Below you will find 11 crystals that contain bismuth with their density and mean nearest-neighbour distance, all of them computed with LDA in SIESTA.

| crystal | density (g/cm³) | mean nearest-neighbour distance (Å) |
|---|---|---|
| NaBiS2 (P4/mmm) | 5.5 | 2.74 |
| LiBi (NiAs type) | 8.0 | 2.76 |
| B3BiAs2 (P3m1) | 6.9 | 2.10 |
| Li12Bi3Sb (Pm-3m) | 5.0 | 2.81 |
| ZnBi2Te4 (R-3m) | 7.8 | 2.97 |
| CaMg2BiAs (P3m1) | 4.9 | 2.79 |
| BiSbTe3 (R3m) | 7.4 | 3.06 |
| AlGaBi2 (P3m1) | 6.8 | 2.73 |
| NaBi2 (cubic Laves) | 7.4 | 3.47 |
| WMoBi2I2 (P-6m2) | 10.8 | 2.84 |
| Ca4BiI5 (I4/mmm) | 4.3 | 3.06 |

Of all the crystals here, NaBi2 has the largest mean nearest-neighbour distance (3.47 Å), while B3BiAs2 has the smallest (2.10 Å). I don't see a clear connection between the density and the mean nearest-neighbour distance in these results. B3BiAs2 and AlGaBi2 are a useful pair here: almost the same density (6.9 g/cm³ versus 6.8 g/cm³), but a clearly different mean nearest-neighbour distance (2.10 Å versus 2.73 Å).